### Crystals that contain carbon: volume per atom and net spin moment per atom

We look at the volume per atom and net spin moment per atom of 7 crystals that contain carbon. The numbers are calculated, not measured. The method is PBE, and the program is VASP. Unlike the other columns, the mean atomic mass is not computed. It is taken from the formula.

| crystal | structure | mean atomic mass (u) | volume per atom (Å³) | net moment per atom (μB) |
|---|---|---|---|---|
| SrCoCO2 | P4/mmm | 38.1 | 11.9 | 0.15 |
| Mn3AlC | Pm-3m | 40.8 | 11.0 | 0.78 |
| MnCr2GeC | I4/mcm | 48.7 | 11.4 | 0.67 |
| ZnFe3C | Pm-3m | 49.0 | 10.7 | 0.82 |
| Nb3Mn4RuC2 | P4/mbm | 62.4 | 12.0 | 0.00 |
| LaDyRu6B3C | P-6m2 | 79.4 | 13.3 | 0.41 |
| La3V3Tl2C2 | P-4m2 | 100.2 | 21.3 | 0.57 |

Of all crystals in the table, La3V3Tl2C2 has the largest volume per atom, at 21.3 Å³. The smallest volume per atom belongs to ZnFe3C, at 10.7 Å³. A larger volume per atom usually means a higher mean atomic mass in this table. The link is a tendency, not an exact one. An exception appears with SrCoCO2 and ZnFe3C. Of the two, SrCoCO2 has the larger volume per atom: 11.9 Å³ versus 10.7 Å³. Its mean atomic mass, however, is lower: 38.1 u versus 49.0 u.

With PBE, calculated volumes usually exceed measured ones a little. The densities are then a little too low.